# Point defects in crystals that contain sulfur and their maximum gap near the Fermi level, outward shift of the neighbours, maximum shift of a host atom and defect formation energy

The numbers below are calculated, not measured. They give maximum gap near the Fermi level, outward shift of the neighbours, maximum shift of a host atom and defect formation energy for 7 point defects in crystals that contain sulfur, from PBE runs in VASP.

| crystal | crystal structure | defect | max. gap near the Fermi level (eV) | mean outward shift of neighbours (Å) | max. shift of a host atom (Å) | defect formation energy (eV) |
|---|---|---|---|---|---|---|
| Zn4TeSeS2 | Pm | S-on-Se antisite, cell of 32 atoms | 0.80 | −0.1 | 0.09 | −0.08 |
| TaCu3S4 | P-43m | S-on-Cu antisite, cell of 32 atoms | 1.42 | 0.3 | 0.89 | 1.64 |
| MgZn3S4 | P3m1 | S vacancy (site 1 of 4), cell of 31 atoms | 1.84 | −0.2 | 0.88 | 3.71 |
| ZnCdSeS | P3m1 | Se-on-S antisite (next to 4 Zn), cell of 32 atoms | 0.70 | 0.1 | 0.09 | 0.04 |
| Cd4Hg2TeS5 | Cm | S vacancy (site 3 of 5), cell of 23 atoms | 0.55 | −0.1 | 1.64 | 1.34 |
| Zn5CdSeS5 | P3m1 | S vacancy (site 5 of 5), cell of 35 atoms | 1.76 | −0.3 | 0.51 | 1.86 |
| Sn2SeS3 | Ima2 | S vacancy (site 2 of 2), cell of 23 atoms | 0.39 | 0.1 | 0.44 | 1.22 |

If you sort by defect formation energy, the maximum gap near the Fermi level mostly rises along with it. A higher defect formation energy tends to mean a larger maximum gap near the Fermi level. The S vacancy in Cd4Hg2TeS5 and the S-on-Se antisite in Zn4TeSeS2 go against this. The S vacancy in Cd4Hg2TeS5 has the higher defect formation energy of the two (1.34 eV against −0.08 eV), but its maximum gap near the Fermi level is smaller: 0.55 eV against 0.80 eV. The maximum gap near the Fermi level ranges from 0.39 eV for the S vacancy in Sn2SeS3 to 1.84 eV for the S vacancy in MgZn3S4.

All defects here are neutral, and the energies refer to exchange of atoms with the pure elements.